# Table of isotopically pure lattice thermal conductivity at 300 K, Young's modulus and longitudinal speed of sound for crystals of space group Imm2 that contain phosphorus

Calculated with PET-MAD-S 1.6 in UPET, the isotopically pure lattice thermal conductivity at 300 K, Young's modulus and longitudinal speed of sound of 9 crystals of space group Imm2 that contain phosphorus are collected in the table below. No calculation is involved in the mean atomic mass, which is taken from the formula.

```
crystal     lattice thermal conductivity at 300 K, single isotopes (W/(m K))  Young's modulus (GPa)  longitudinal speed of sound (km/s)  mean atomic mass (u)
In5As4P                                                                 21.5                     65                                4.09                  90.5
Ga5As4P                                                                 28.0                    104                                4.89                  67.9
Al2Ga2InP5                                                              30.4                    111                                6.12                  46.3
Ga2In3P5                                                                36.0                     96                                5.13                  63.9
GaIn2P3                                                                 40.5                     93                                5.07                  65.4
Al2GaP3                                                                 43.5                    120                                7.00                  36.1
Al5As4P                                                                 50.5                    104                                6.02                  46.6
Al3AsP2                                                                 53.0                    113                                6.91                  36.3
Al3P2N                                                                  55.7                    166                                8.70                  26.2
```

Young's modulus ranges from 65 GPa for In5As4P to 166 GPa for Al3P2N. As a rule, a higher Young's modulus goes with a higher longitudinal speed of sound in this table, though not in every case.

One exception is Ga5As4P: its Young's modulus is higher than that of Ga2In3P5 (104 GPa against 96 GPa), yet its longitudinal speed of sound is lower (4.89 km/s against 5.13 km/s). The 5 crystals that contain aluminium have a mean Young's modulus of 123 GPa, the others one of 90 GPa.